We calculated the shear modulus and elastic constant C44 of 12 crystals of space group P-4m2 with GFN1-xTB. The calculations used tblite. The table gives the results.

| crystal | shear modulus (GPa) | C44 (GPa) |
|---|---|---|
| GeSnC14 | 228 | 264.49 |
| B2AsP | 131 | 155.29 |
| VSi5C6 | 98 | 102.96 |
| Be4Te3Se | 60 | 75.53 |
| Ge3C | 47 | 49.98 |
| Si7Sn | 39 | 44.80 |
| AlInP2 | 29 | 36.74 |
| Si5Sn3 | 28 | 34.00 |
| In6AsP5 | 23 | 29.18 |
| Ga3InAs4 | 23 | 26.53 |
| HfTi3S8 | 28 | 14.44 |
| TaSi3Ge4 | 11 | 7.55 |

In most cases, a higher shear modulus goes with a higher elastic constant C44. An exception is HfTi3S8. Its shear modulus of 28 GPa is higher than the 23 GPa of In6AsP5. Its elastic constant C44 of 14.44 GPa is lower than the 29.18 GPa of In6AsP5. For shear modulus, GeSnC14 stands at the top with 228 GPa. TaSi3Ge4 stands at the bottom with 11 GPa.